The rows hold 17 point defects in crystals that contain oxygen. Their distance to the site's neighbours and change in volume per atom are calculated values, obtained with MACE-MPA-0 in MACE.

| crystal | crystal structure | defect | mean distance to neighbours (Å) | change in volume (%) |
|---|---|---|---|---|
| In2O3 | R-3c | 12.5% Ge | 2.003 | −2.946 |
| La2SeO2 | P-3m1 | S-doped, cell of 30 atoms | 3.094 | −0.747 |
| TiZnO3 | R-3 | Ga-doped, cell of 40 atoms | 2.053 | −0.686 |
| Zr3HfO8 | Pmm2 | Ta-doped, cell of 24 atoms | 1.934 | −0.658 |
| Mg3ZnO4 | R-3m | 16.7% Al | 1.969 | 0.044 |
| ZnSnO3 | C2/m | 16.7% N | 2.068 | 0.752 |
| NaCuO2 | C2/m | 16.7% F | 2.048 | 0.798 |
| NbVO4 | P-42_1m | 6.25% H | 2.154 | 0.888 |
| Sc3PO7 | R3m | 7.14% F | 1.666 | 1.199 |
| SiO2 | I-42d | N-doped, cell of 24 atoms | 1.644 | 1.308 |
| AlBO3 | R-3c | Sn-doped, cell of 40 atoms | 2.090 | 2.377 |
| La2O3 | P-3m1 | 16.7% Sr | 2.641 | 2.417 |
| MgCdO2 | P3m1 | Sb-doped, cell of 36 atoms | 2.174 | 2.498 |
| SrTiO3 | cubic perovskite | P-doped, cell of 40 atoms | 2.206 | 3.536 |
| InBO3 | R-3c | 25% Si | 1.593 | 4.876 |
| Si3SnO8 | Cmmm | Sb-doped, cell of 24 atoms | 2.016 | 7.236 |
| ZnO | wurtzite | 25% Te | 2.700 | 9.156 |

The distance to the site's neighbours of S-doped La2SeO2 is the largest here, at 3.094 Å. That of InBO3 with 25% Si is the smallest, at 1.593 Å. The distance to the site's neighbours does not follow the change in volume per atom in any clear way.